The table below lists the lattice parameter a and elastic constant C44 of 7 crystals with the rock-salt structure. All values were calculated with PET-OMat-S in UPET 0.3.1.

```
crystal   a (Å)  C44 (GPa)
CoH      3.6973      119.1
HfP      5.2363       43.7
KH       5.7021       10.0
ScSb     5.8933       19.9
BiSe     6.1444        1.2
YSb      6.2079       19.7
TlBr     6.7721        3.5
```

The elastic constant C44 ranges from 1.2 GPa for BiSe to 119.1 GPa for CoH. A larger lattice parameter a usually goes together with a lower elastic constant C44 in this table. ScSb and KH run against this tendency. ScSb has the larger lattice parameter a (5.8933 Å against 5.7021 Å), yet its elastic constant C44 is higher (19.9 GPa against 10.0 GPa).